## Overview of the calculated shear modulus, elastic constant C11 and elastic constant C12 of crystals of two elements

Calculations with PBE in the unnamed plane-wave code were carried out for 12 crystals of two elements. The resulting shear modulus, elastic constant C11 and elastic constant C12 are summarized in the table. It should be kept in mind that the mean atomic mass follows from the formula and is not a calculated result.

| crystal | shear modulus (GPa) | C11 (GPa) | C12 (GPa) | mean atomic mass (u) |
|---|---|---|---|---|
| SiO2 (P3_221) | 42 | 81 | -1.2 | 20.03 |
| MgO (zinc blende) | 47 | 142 | 100.2 | 20.15 |
| Al2O3 (R-3) | 124 | 439 | 122.3 | 20.39 |
| VN (WC type) | 260 | 623 | 187.5 | 32.47 |
| GeO2 (rutile) | 123 | 258 | 140.6 | 34.88 |
| Y2O3 (R-3c) | 63 | 253 | 123.8 | 45.16 |
| TiZn3 (Cu3Au type) | 43 | 125 | 87.0 | 61.00 |
| Cr7Mo6 (R-3m) | 79 | 371 | 218.6 | 72.28 |
| Ti3Au (Cu3Au type) | 22 | 163 | 118.8 | 85.14 |
| GeSn (zinc blende) | 29 | 73 | 31.5 | 95.67 |
| ZrRu (CsCl type) | 80 | 332 | 108.2 | 96.15 |
| MoTe2 (Pa-3) | 40 | 157 | 45.0 | 117.05 |

Values of the elastic constant C12 range from -1.2 GPa for SiO2 to 218.6 GPa for Cr7Mo6. In most cases, the elastic constant C12 is higher where the elastic constant C11 is higher. The tendency does not hold for Al2O3 and GeO2. With an elastic constant C11 of 439 GPa, Al2O3 exceeds GeO2 (258 GPa), but its elastic constant C12, 122.3 GPa, is lower than that of GeO2, 140.6 GPa.